Nitrogen-doped crystals that contain carbon and their substitution energy and distance to the site's neighbours

For 14 nitrogen-doped crystals that contain carbon, the substitution energy and distance to the site's neighbours were obtained from PBEsol calculations carried out with VASP 6.6.1, and the results are collected in the following table.

| crystal | crystal structure | defect | substitution energy (eV) | mean distance to neighbours (Å) |
|---|---|---|---|---|
| Sr2Sc2As2C | P-6m2 | N-doped, cell of 28 atoms | −2.943 | 2.26 |
| Mg2Ag2CO | R3m | N-doped, −0.8% biaxial strain in the (0001) plane, cell of 24 atoms | −2.871 | 2.47 |
| ZrHfC2 | R-3m | N-doped, cell of 28 atoms | −2.427 | 2.32 |
| Al2CS | R3m | N-doped, cell of 28 atoms | −2.077 | 1.97 |
| VC | rock salt | N-doped, cell of 32 atoms | −1.458 | 2.11 |
| LaCO | C2/m | N-doped, cell of 24 atoms | −1.373 | 1.22 |
| WC | WC type | N-doped, cell of 36 atoms | −1.295 | 2.20 |
| SiC | zinc blende | N-doped, cell of 32 atoms | −0.915 | 1.91 |
| Al2Mo3C | P4_132 | N-doped, cell of 24 atoms | −0.898 | 2.13 |
| Li2Fe2CS | P4mm | N-doped, cell of 24 atoms | −0.895 | 1.92 |
| LiC | Immm | N-doped, cell of 32 atoms | −0.809 | 1.22 |
| Si4Ge2SnC3 | P3m1 | N-doped, cell of 30 atoms | −0.582 | 1.82 |
| Si4Ge3C | P-43m | N-doped, cell of 32 atoms | −0.094 | 1.97 |
| CdCO | I2_12_12_1 | N-doped, cell of 24 atoms | 0.861 | 1.51 |

As a rule, those crystals whose substitution energy is higher have a distance to the site's neighbours that is smaller. Not every crystal fits. N-doped Si4Ge3C has a higher substitution energy than N-doped LaCO (−0.094 eV against −1.373 eV), but a larger distance to the site's neighbours (1.97 Å against 1.22 Å).

The defects are neutral, and their energies refer to atoms exchanged with the pure elements.